# Crystals that contain gallium: minimum optical phonon frequency, volume per atom and density

For 8 crystals that contain gallium, the minimum optical phonon frequency, volume per atom and density were calculated with PET-OMat-S, using UPET, and are listed in the table.

```
crystal             min. optical phonon at Γ (cm⁻¹)  volume per atom (Å³)  density (g/cm³)
YSc4GaN6 (Cm)                               -103.63                  11.9            4.907
Y2Sc5GaN8 (P4/mmm)                          -149.30                  12.2            4.958
Ti3Ga (P6_3/mmc)                              95.86                  16.4            5.412
GaCu3Ag3Sb (R3m)                              21.37                  16.7            8.761
TiGa12 (Im-3)                                 46.11                  18.0            6.263
Lu2Ga8Cu (P4/mmm)                             53.93                  18.3            8.002
AlGa7Au4 (Amm2)                               38.44                  19.6            9.184
GaSn2Pb2 (P2/c)                               20.59                  28.6            8.384
```

Of all entries, YSc4GaN6 shows the smallest volume per atom, 11.9 Å³, while GaSn2Pb2 shows the largest, 28.6 Å³. In most cases, a crystal whose density is higher also has a larger volume per atom. One exception is GaCu3Ag3Sb. Its density of 8.761 g/cm³ is higher than the 8.002 g/cm³ of Lu2Ga8Cu, but its volume per atom, 16.7 Å³, is smaller than that of Lu2Ga8Cu, 18.3 Å³. The relation used here is simple: density is the mean atomic mass, in u, divided by the volume per atom, in Å³, times 1.6605 for g/cm³.

A negative entry among these phonon frequencies marks an imaginary frequency. Where one appears, the structure is not stable in the form shown.